## Table of work function and mean nearest-neighbour distance for films with (111) faces

For 18 films with (111) faces, the work function and mean nearest-neighbour distance given here come from PBE calculations run in SIESTA 5.4.2.

\begin{tabular}{lrrrr}
\hline
crystal & crystal structure & film & work function (eV) & mean nearest-neighbour distance (Å) \\
\hline
Sr6CaY(111) & – & 14 Å, Y at the surface & 1.2 & 3.84 \\
Ir(111) & fcc & 4.5 Å & 5.0 & 2.67 \\
In(111) & fcc & 8.3 Å & 3.7 & 3.37 \\
YIn3(111) & – & 11 Å, In at the surface & 3.7 & 3.22 \\
Sr3Ca(111) & – & 14 Å, Ca at the surface & 1.1 & 3.95 \\
NiAu3(111) & Cu3Au type & 6.9 Å & 5.1 & 2.79 \\
Ag(111) & fcc & 14.4 Å & 4.3 & 2.92 \\
Ru(111) & fcc & 8.7 Å & 4.7 & 2.61 \\
Ti4Ni3Mo2(111) & – & 10 Å, Mo at the surface & 4.2 & 2.45 \\
Ti4Ni3W2(111) & – & 10 Å, W at the surface & 4.4 & 2.45 \\
Ag2Au3(111) & – & 12 Å, Ag at the surface & 4.6 & 2.90 \\
Sr6CaLa(111) & – & 14 Å, La at the surface & 1.3 & 3.88 \\
Au3Pt2(111) & – & 12 Å, Pt at the surface & 6.0 & 2.88 \\
Cu(111) & – & 10 Å, Cu at the surface & 4.8 & 2.52 \\
Y2In3Pb3(111) & – & 11 Å, Pb at the surface & 3.4 & 3.23 \\
Nb3Sn(111) & Cu3Au type & 9.6 Å & 4.2 & 2.88 \\
In3Sn(111) & – & 9 Å, Sn at the surface & 3.9 & 3.17 \\
Co3Ru2(111) & – & 10 Å, Ru at the surface & 5.1 & 2.44 \\
\hline
\end{tabular}

The mean nearest-neighbour distance ranges from 2.44 Å for Co3Ru2(111) to 3.95 Å for Sr3Ca(111). In general, the work function is smaller where the mean nearest-neighbour distance is larger. The tendency does not hold for Au3Pt2(111) and Ti4Ni3Mo2(111). With a larger mean nearest-neighbour distance (2.88 Å against 2.45 Å), Au3Pt2(111) still has a larger work function (6.0 eV against 4.2 eV). The same deviation occurs for NiAu3(111) and Ti4Ni3W2(111). With a mean nearest-neighbour distance of 2.79 Å against 2.45 Å, NiAu3(111) has the larger mean nearest-neighbour distance, while its work function (5.1 eV) is larger than that of Ti4Ni3W2(111) (4.4 eV).